Comparing minimum direct gaps among crystals that contain caesium

For 7 crystals that contain caesium, we collect here the minimum direct gaps as calculated with LAK using VASP. All calculations start from structures that had already been relaxed with PBE. Only the mean atomic mass is not computed here. It is fixed by the formula of each crystal.

```
crystal       structure  mean atomic mass (u)  minimum direct gap (eV)
Cs2Zn3SN2        P6/mmm                  65.3                    0.483
CsSnBr2Cl        P4/mmm                  89.4                    1.062
CsAg3O2           P-3m1                  81.4                    1.699
CsLaTeSe           Pmm2                 119.6                    1.966
Cs6Cl4O            R-3c                  86.8                    2.002
Cs2GaTlCl3F3        R3m                  70.3                    2.022
Cs2Ba2Br3Cl3      P-4m2                  88.7                    4.465
```

The mean atomic mass does not follow the minimum direct gap in any clear way across this set. Although CsLaTeSe and Cs6Cl4O are almost identical in minimum direct gap (1.966 eV versus 2.002 eV), they differ noticeably in mean atomic mass (119.6 u versus 86.8 u). The largest minimum direct gap in the table belongs to Cs2Ba2Br3Cl3 (4.465 eV), and the smallest to Cs2Zn3SN2 (0.483 eV).